**Change in volume per atom and distance to the site's neighbours of point defects in crystals that contain copper**

The table below lists the change in volume per atom and distance to the site's neighbours of 11 point defects in crystals that contain copper, all of which I calculated with CHGNet 0.3.0 in the chgnet package.

```
crystal,crystal structure,defect,change in volume (%),mean distance to neighbours (Å)
Cr4AlCuSe8,F-43m,12.5% I,4.61,2.779
AlGaCu2S4,I-42m,"As-doped, cell of 32 atoms",0.92,2.383
Ga2Cu,P4/mmm,"25% Pt, −0.75% biaxial strain in the (001) plane",1.58,2.716
Cu2ZnSnS4,I-42m,25% Mn,2.51,2.427
CuAuO,Cmme,"Pb-doped, cell of 24 atoms",5.59,2.440
Hf2Cu,I4/mmm,"25% Zr, −0.8% biaxial strain in the (001) plane",1.11,3.044
CuRhO2,R-3m,"Pd-doped, cell of 28 atoms",0.99,2.144
SrCuO2,P4/mmm,"Ag-doped, cell of 32 atoms",1.59,2.142
Cu2SnS3,Cc,8.33% Hg,2.49,2.596
LiCu2P2,I4/mmm,10% S,0.79,2.404
Cu3Pt,Cu3Au type,25% Fe,-1.72,2.600
```

- In this table the distance to the site's neighbours and the change in volume per atom show no clear relation.
- No crystal here exceeds the change in volume per atom of Pb-doped CuAuO, which is 5.59 %, and none falls below that of Cu3Pt with 25% Fe, which is -1.72 %.
- A near match in distance to the site's neighbours (2.440 Å for Pb-doped CuAuO, 2.404 Å for LiCu2P2 with 10% S) does not bring a match in change in volume per atom, which is 5.59 % and 0.79 % respectively.